The table lists the change in volume per atom, substitution energy and distance to the site's neighbours of 10 boron-doped crystals. All values were calculated with MACE-MPA-0 in MACE.

\begin{tabular}{lrrrrr}
\hline
crystal & crystal structure & defect & change in volume (\%) & substitution energy (eV) & mean distance to neighbours (Å) \\
\hline
HfC & rock salt & B-doped, cell of 32 atoms & 0.923 & 1.6 & 2.370 \\
SiGe2Sn & P3m1 & B-doped, cell of 36 atoms & -1.715 & 1.4 & 2.220 \\
Si3Ge7 & R3m & B-doped, cell of 30 atoms & -2.722 & 1.1 & 2.158 \\
Ge & diamond & B-doped, cell of 32 atoms & -2.957 & 1.1 & 2.144 \\
SiGe & zinc blende & B-doped, cell of 32 atoms & -2.568 & 1.1 & 2.130 \\
Si7Ge & R3m & B-doped, cell of 32 atoms & -2.748 & 0.9 & 2.123 \\
BeGeP2 & I-42d & B-doped, cell of 32 atoms & -1.905 & 1.0 & 2.046 \\
SiO2 & P4\_2/mnm & B-doped, cell of 24 atoms & 1.375 & 4.2 & 1.945 \\
SiC & wurtzite & B-doped, cell of 36 atoms & 0.896 & 1.7 & 1.933 \\
Si3N4 & P6\_3/m & B-doped, cell of 28 atoms & -2.544 & 2.3 & 1.612 \\
\hline
\end{tabular}

B-doped SiO2 has the highest substitution energy in the table, 4.2 eV. The lowest substitution energy belongs to B-doped Si7Ge, with 0.9 eV. The change in volume per atom and the substitution energy mostly rise together. A crystal with a larger change in volume per atom usually has a higher substitution energy. B-doped HfC has a larger change in volume per atom than B-doped Si3N4 (0.923 % against −2.544 %). Yet its substitution energy is lower: 1.6 eV against 2.3 eV. Likewise, B-doped BeGeP2 does not follow the trend when set beside B-doped Si3Ge7. It has a larger change in volume per atom (−1.905 % against −2.722 %). Yet its substitution energy is lower (1.0 eV against 1.1 eV). On average, the substitution energy is 1.1 eV for the crystals that contain germanium, of which there are 6. It is 2.5 eV for the rest.

We treat neutral defects only. Atoms are exchanged with the pure elements, and the energies are given on that basis.